## Table of net spin moments per atom: crystals that contain nickel

Listed here are the net spin moments per atom of 17 crystals that contain nickel, as obtained from r2SCAN calculations run in GPAW 26.7.0. The mean atomic mass column needs no calculation, since it follows from the formula alone.

<table>
<tr><th>crystal</th><th>structure</th><th>mean atomic mass (u)</th><th>net moment per atom (μB)</th></tr>
<tr><td>MgNi2O4</td><td>I4_1/a</td><td>29.4</td><td>0.286</td></tr>
<tr><td>Fe8Ni3Cu</td><td>P-3m1</td><td>57.2</td><td>2.074</td></tr>
<tr><td>KMgNiIO6</td><td>P312</td><td>34.5</td><td>0.200</td></tr>
<tr><td>Ni3Au</td><td>Cu3Au type</td><td>93.3</td><td>0.535</td></tr>
<tr><td>CrNiO4</td><td>Cmcm</td><td>29.1</td><td>0.333</td></tr>
<tr><td>CoNi</td><td>NiAs type</td><td>58.8</td><td>1.250</td></tr>
<tr><td>Al2Ni2Cu3Ag3</td><td>Pm</td><td>68.6</td><td>0.093</td></tr>
<tr><td>NiIr3</td><td>Cu3Au type</td><td>158.8</td><td>0.558</td></tr>
<tr><td>Ba6Ni5O15</td><td>R32</td><td>52.2</td><td>0.077</td></tr>
<tr><td>NiWPb2O6</td><td>Fm-3m</td><td>75.3</td><td>0.200</td></tr>
<tr><td>CaNi4O8</td><td>R-3m</td><td>31.0</td><td>0.153</td></tr>
<tr><td>Sr2NiSO6</td><td>I4/m</td><td>36.2</td><td>0.200</td></tr>
<tr><td>CoNi6Pd</td><td>P4/mmm</td><td>64.7</td><td>0.849</td></tr>
<tr><td>SrNiWPbO6</td><td>F-43m</td><td>63.3</td><td>0.200</td></tr>
<tr><td>Ta2NiO6</td><td>P4_2/mnm</td><td>57.4</td><td>0.222</td></tr>
<tr><td>MnFeNi9Pt</td><td>Amm2</td><td>69.5</td><td>1.142</td></tr>
<tr><td>NiF3</td><td>R-3c</td><td>28.9</td><td>0.250</td></tr>
</table>

Of the crystals in the table, Fe8Ni3Cu has the largest net spin moment per atom (2.074 μB) and Ba6Ni5O15 the smallest (0.077 μB). Knowing the mean atomic mass of a crystal in this table tells little about its net spin moment per atom. The mean net spin moment per atom is 0.208 μB for the 9 crystals that contain oxygen and 0.844 μB for all others. Two crystals of nearly equal mean atomic mass, Fe8Ni3Cu at 57.2 u and Ta2NiO6 at 57.4 u, have a clearly different net spin moment per atom, namely 2.074 μB and 0.222 μB. Whether each of these crystals can be made is not something these calculations answer. Some of them exist only on paper.